We calculated the band gaps of 11 crystals that contain aluminium with PBEsol, using Quantum ESPRESSO. The results are collected in the table. The crystal structures had been relaxed with rev-vdW-DF2 before these calculations. The column for mean atomic mass came from the formula alone, not from the calculations.

```
crystal   structure  mean atomic mass (u)  band gap (eV)
AlB3N4         Pmm2                  14.4          2.252
AlB3N4        P-6m2                  14.4          2.264
AlBN2          Pmmn                  16.5          3.288
AlBN2          C2/m                  16.5          2.888
AlBN2          Pmma                  16.5          2.322
AlB5P2N4         Cm                  16.6          0.483
AlPN2          Pmma                  21.5          0.000
AlPN2          C2/m                  21.5          1.146
AlBP2          C2/m                  24.9          0.000
AlGa2BN4      P-6m2                  29.2          1.493
AlAuS2       P4/mmm                  72.0          0.000
```

The mean atomic mass and the band gap mostly moved in opposite directions: where the mean atomic mass was higher, the band gap was usually smaller. The trend did not hold for AlBN2 (Pmmn) and AlB3N4 (Pmm2): AlBN2 (Pmmn) had the higher mean atomic mass (16.5 u, against 14.4 u for AlB3N4 (Pmm2)), but its band gap, 3.288 eV, was larger than that of AlB3N4 (Pmm2), 2.252 eV. A similar mean atomic mass did not mean a similar band gap: AlBN2 (Pmma) had 16.5 u and 2.322 eV, AlB5P2N4 had 16.6 u and 0.483 eV. Averaged over the 4 crystals that contain phosphorus, the band gap was 0.407 eV. For the remaining crystals the mean was 2.072 eV.